# Computed ionisation energy, minimum direct gap and electron affinity of selected films with (110) faces

The ionisation energy, minimum direct gap and electron affinity shown for the following 11 films with (110) faces were obtained by calculation, with HSE06@PBE as the method and GPAW 26.7.0 as the code. Structural relaxation was done beforehand, with PBE.

```json
[
  {"crystal": "BN(110)", "crystal structure": "–", "film": "9 Å, B at the surface", "ionisation energy (eV)": 7.6, "minimum direct gap (eV)": 4.242, "electron affinity (eV)": 3.808},
  {"crystal": "BaSrO2(110)", "crystal structure": "P4/mmm", "film": "5.4 Å", "ionisation energy (eV)": 4.1, "minimum direct gap (eV)": 3.003, "electron affinity (eV)": 1.088},
  {"crystal": "SiO2(110)", "crystal structure": "rutile", "film": "12.0 Å", "ionisation energy (eV)": 9.4, "minimum direct gap (eV)": 5.886, "electron affinity (eV)": 3.481},
  {"crystal": "PbTe(110)", "crystal structure": "rock salt", "film": "18.6 Å", "ionisation energy (eV)": 5.1, "minimum direct gap (eV)": 1.257, "electron affinity (eV)": 3.822},
  {"crystal": "GaP(110)", "crystal structure": "zinc blende", "film": "9.7 Å", "ionisation energy (eV)": 5.8, "minimum direct gap (eV)": 2.406, "electron affinity (eV)": 4.092},
  {"crystal": "ZnO(110)", "crystal structure": "zinc blende", "film": "4.9 Å", "ionisation energy (eV)": 7.4, "minimum direct gap (eV)": 3.131, "electron affinity (eV)": 4.279},
  {"crystal": "CsAu(110)", "crystal structure": "CsCl type", "film": "15.5 Å", "ionisation energy (eV)": 3.9, "minimum direct gap (eV)": 1.621, "electron affinity (eV)": 2.357},
  {"crystal": "YN(110)", "crystal structure": "rock salt", "film": "6.9 Å", "ionisation energy (eV)": 3.6, "minimum direct gap (eV)": 1.919, "electron affinity (eV)": 1.636},
  {"crystal": "Ga5Sb2As3(110)", "crystal structure": "–", "film": "10 Å, Sb at the surface", "ionisation energy (eV)": 4.8, "minimum direct gap (eV)": 1.183, "electron affinity (eV)": 3.869},
  {"crystal": "MgCdO2(110)", "crystal structure": "P4/mmm", "film": "4.6 Å", "ionisation energy (eV)": 5.4, "minimum direct gap (eV)": 3.398, "electron affinity (eV)": 3.615},
  {"crystal": "BP(110)", "crystal structure": "zinc blende", "film": "11.3 Å", "ionisation energy (eV)": 6.0, "minimum direct gap (eV)": 2.000, "electron affinity (eV)": 4.920}
]
```

On the whole, the minimum direct gap and the ionisation energy rise together: a larger minimum direct gap mostly goes with a higher ionisation energy. For YN(110) and Ga5Sb2As3(110), the relation is reversed. The minimum direct gap of YN(110) is larger (1.919 eV against 1.183 eV), but its ionisation energy is lower (3.6 eV against 4.8 eV). A further case is BaSrO2(110) compared with PbTe(110). Although BaSrO2(110) has the larger minimum direct gap (3.003 eV versus 1.257 eV), its ionisation energy is lower, at 4.1 eV versus 5.1 eV. The ionisation energy ranges from 3.6 eV for YN(110) to 9.4 eV for SiO2(110).